# Crystals that contain antimony, calculated Poisson's ratio, shear modulus and formation energy

The table lists Poisson's ratio, shear modulus and formation energy for 10 crystals that contain antimony, calculated with SevenNet-0 in SevenNet.

\begin{tabular}{lrrrr}
\hline
crystal & structure & Poisson's ratio & shear modulus (GPa) & formation energy (eV/atom) \\
\hline
LaSbO4 & Cmc2\_1 & 0.29 & 60.50 & -2.39 \\
Li16Sb2N8O & R-3 & 0.21 & 53.16 & -0.60 \\
PbSb2O6 & P-31m & 0.30 & 40.37 & -1.47 \\
Al12SbAs2P9 & Cm & 0.32 & 33.41 & -0.57 \\
GaFe2Sb & P2\_1 & 0.40 & 27.85 & -0.01 \\
Al3SbAs2 & P3m1 & 0.32 & 24.20 & -0.37 \\
ScGeSbTe4 & Cccm & 0.29 & 20.14 & -0.42 \\
GaInSbAs & I2\_12\_12\_1 & 0.33 & 16.34 & -0.19 \\
In2SbP & R3m & 0.36 & 11.81 & -0.12 \\
HgSbSe2 & R-3m & 0.41 & 10.15 & -0.13 \\
\hline
\end{tabular}

The formation energy and the shear modulus largely run against each other: a higher formation energy usually comes with a lower shear modulus. One exception is GaFe2Sb compared with GaInSbAs: its formation energy is higher (−0.01 eV/atom against −0.19 eV/atom), but its shear modulus is higher (27.85 GPa against 16.34 GPa). Of the crystals listed, LaSbO4 has the highest shear modulus (60.50 GPa) and HgSbSe2 the lowest shear modulus (10.15 GPa). Of the crystals listed, 3 contain oxygen. Their mean shear modulus is 51.34 GPa, compared with 20.56 GPa for the others.